Calculated elastic constant C13, shear modulus and elastic constant C33 of crystals that contain silicon

Listed here are 15 crystals that contain silicon with their elastic constant C13, shear modulus and elastic constant C33, all calculated at the PBEsol level using the unnamed plane-wave code.

```
crystal    structure  C13 (GPa)  shear modulus (GPa)  C33 (GPa)
CoRuSi2       P4/mmm      165.4                   89        442
V4SiC3      P6_3/mmc      167.4                  161        426
TiTaSi2C4       P3m1      122.9                   78        362
Hf2SiGeO8        I-4      148.7                  101        346
MoSiSn        P3_212      109.5                   98        339
HfCu2Si2      I4/mmm      123.4                   69        255
AuSi       NiAs type       87.7                   21        242
Y2CdSiO6         R-3       61.7                   50        219
Pd4SiGe       P4/mmm      130.8                   48        214
SiGe        wurtzite       28.9                   57        191
ZrTiSi           R3m       88.9                   34        168
Zn4SiGeO8        I-4      113.3                   41        167
SiSn            R-3m       40.6                   20        114
SrCu2SiS4      I-42m       58.4                   22         56
SiO2        P4_12_12       -8.1                   40         44
```

- Of these crystals, V4SiC3 has the highest shear modulus, at 161 GPa, whilst SiSn has the lowest shear modulus, at 20 GPa.
- Crystals with a higher elastic constant C33 tend to have a higher shear modulus as well.
- One exception is AuSi, whose elastic constant C33 of 242 GPa is higher than the 167 GPa of Zn4SiGeO8, whilst its shear modulus, 21 GPa, is lower than 41 GPa.